Shown below are 12 crystals that contain lead with their band gap, volume per atom and formation energy. All values were calculated with revPBE using SIESTA.

```json
[
  {"crystal": "Zn2CdPb (F-43m)", "band gap (eV)": 0.0, "volume per atom (Å³)": 22.9, "formation energy (eV/atom)": 0.2577},
  {"crystal": "Mg2CdPb (F-43m)", "band gap (eV)": 0.0, "volume per atom (Å³)": 25.9, "formation energy (eV/atom)": 0.0280},
  {"crystal": "LaPb3 (Cu3Au type)", "band gap (eV)": 0.0, "volume per atom (Å³)": 32.4, "formation energy (eV/atom)": -0.4075},
  {"crystal": "CdPbS2 (R-3m)", "band gap (eV)": 1.0, "volume per atom (Å³)": 24.5, "formation energy (eV/atom)": -0.5515},
  {"crystal": "Pb3TeSeS (Imm2)", "band gap (eV)": 0.6, "volume per atom (Å³)": 31.9, "formation energy (eV/atom)": -0.5539},
  {"crystal": "Ba3Sr3Pb2S2 (P-4m2)", "band gap (eV)": 0.0, "volume per atom (Å³)": 41.3, "formation energy (eV/atom)": -1.1141},
  {"crystal": "SiPbO3 (cubic perovskite)", "band gap (eV)": 0.9, "volume per atom (Å³)": 10.8, "formation energy (eV/atom)": -1.6046},
  {"crystal": "TiSnPb2O6 (P4/mmm)", "band gap (eV)": 1.7, "volume per atom (Å³)": 13.7, "formation energy (eV/atom)": -1.7535},
  {"crystal": "TiSnPb2O6 (Fm-3m)", "band gap (eV)": 2.3, "volume per atom (Å³)": 13.6, "formation energy (eV/atom)": -1.7717},
  {"crystal": "HfSnPb2O6 (Fm-3m)", "band gap (eV)": 2.4, "volume per atom (Å³)": 14.6, "formation energy (eV/atom)": -1.8232},
  {"crystal": "CaPbO2 (Pmma)", "band gap (eV)": 1.0, "volume per atom (Å³)": 17.0, "formation energy (eV/atom)": -1.8657},
  {"crystal": "Ba2Ti3PbO9 (P3m1)", "band gap (eV)": 2.7, "volume per atom (Å³)": 13.7, "formation energy (eV/atom)": -2.7835}
]
```

Among these crystals, the volume per atom is largest for Ba3Sr3Pb2S2 and smallest for SiPbO3, at 41.3 Å³ and 10.8 Å³ respectively. On the whole, the crystals whose volume per atom is larger are those whose band gap is smaller. The trend does not hold everywhere. Compared with SiPbO3, HfSnPb2O6 has a larger volume per atom (14.6 Å³ against 10.8 Å³), but its band gap is larger (2.4 eV against 0.9 eV). A mean volume per atom of 13.9 Å³ is found for the 6 crystals that contain oxygen, against 29.8 Å³ for all other entries. Measured volumes are usually slightly smaller than those from revPBE, and measured densities correspondingly slightly higher.